**Crystals of four elements: formation energy and volume per atom**

For 11 crystals of four elements, the formation energy and volume per atom below were calculated with PBEsol using VASP 6.6.1.

| crystal | formation energy (eV/atom) | volume per atom (Å³) |
|---|---|---|
| Zn2Cd2Te3Se (R3m) | -0.42 | 29.5 |
| AlGaSb3As (Imm2) | 0.10 | 28.8 |
| AlInTl2Se4 (I-42m) | -0.60 | 26.3 |
| AlGa5As4P2 (P1) | -0.36 | 21.8 |
| Zr2HfVS8 (C222) | -1.23 | 21.4 |
| Sc4NiPd3Sb4 (P-43m) | -1.04 | 20.2 |
| TiPbTeO2 (Pmm2) | -1.53 | 20.1 |
| Ti6GaSiB (P-6) | -0.59 | 14.6 |
| Hf2Ti2CN (I-4m2) | -1.02 | 14.2 |
| CaPbC2O6 (R-3) | -1.90 | 13.3 |
| Sr2ScNbO6 (I4/m) | -3.26 | 12.9 |

The volume per atom is largest for Zn2Cd2Te3Se and smallest for Sr2ScNbO6, at 29.5 Å³ and 12.9 Å³. Volume per atom and formation energy tend to rise together: a larger volume per atom mostly means a higher formation energy. The tendency fails for Zr2HfVS8 compared with Ti6GaSiB: volume per atom 21.4 Å³ against 14.6 Å³, yet formation energy -1.23 eV/atom against -0.59 eV/atom, so its formation energy is lower despite its larger volume per atom. The 3 crystals that contain aluminium have a mean volume per atom of 25.6 Å³, the others one of 18.3 Å³.